# Crystals that contain carbon compared by bulk modulus, elastic constant C33 and shear modulus

This table covers 9 crystals that contain carbon. It shows bulk modulus, elastic constant C33 and shear modulus. Each value is a PET-OMat-S result from UPET.

| crystal | structure | bulk modulus (GPa) | C33 (GPa) | shear modulus (GPa) |
|---|---|---|---|---|
| TaC | WC type | 274 | 659.02 | 126.5 |
| TaNbCN | P6_3mc | 290 | 514.48 | 162.2 |
| Zr2VCN2 | P3m1 | 241 | 416.05 | 146.1 |
| Zr2Si3C5 | P3m1 | 163 | 365.65 | 49.9 |
| ScVInC | P-6m2 | 103 | 195.64 | 64.6 |
| Ge7C | P3m1 | 66 | 163.72 | 43.5 |
| Zr2VC | P6_3/mmc | 119 | 163.22 | 45.1 |
| Si14GeC | P-4m2 | 91 | 154.13 | 61.6 |
| Si4Ge4SnC | R3m | 71 | 153.48 | 36.0 |

Elastic constant C33 and bulk modulus tend to move together. Where the elastic constant C33 is higher, the bulk modulus is mostly higher. Not every crystal fits. Ge7C has a higher elastic constant C33 than Si14GeC (163.72 GPa against 154.13 GPa), but a lower bulk modulus (66 GPa against 91 GPa).

Elastic constant C33 spans from 153.48 GPa for Si4Ge4SnC to 659.02 GPa for TaC. So TaC has the highest elastic constant C33 and Si4Ge4SnC the lowest elastic constant C33. A mean elastic constant C33 of 157.11 GPa holds for the 3 crystals that contain germanium. The remaining crystals average 385.68 GPa.